The table lists the densities of states near the Fermi level of 10 crystals of space group R-3m, calculated with PBEsol in the unnamed code. The crystal structures had been relaxed beforehand with PBE. Unlike the other columns, the mean atomic mass is fixed by the formula alone.

```
crystal  mean atomic mass (u)  DOS within 0.2 eV of the Fermi level (states/eV per atom)
Fe4Ni3                  57.07                                                        0.9
Fe4Co3                  57.17                                                        1.2
Ni2Cu5                  62.16                                                        0.6
Cu5Ru2                  74.27                                                        0.9
Fe4Pd3                  77.52                                                        1.0
Ni3Ir                   92.07                                                        1.8
Co3Ir                   92.25                                                        1.3
Cu3Ir                   95.71                                                        0.6
Cu5Pt2                 101.13                                                        0.4
IrRu3                  123.86                                                        1.0
```

At the extremes of density of states near the Fermi level stand Ni3Ir with 1.8 states/eV per atom and Cu5Pt2 with 0.4 states/eV per atom. Across these crystals, the density of states near the Fermi level gives no clear indication of the mean atomic mass. A mean density of states near the Fermi level of 0.6 states/eV per atom holds for the 4 crystals that contain copper, and one of 1.2 states/eV per atom for the others.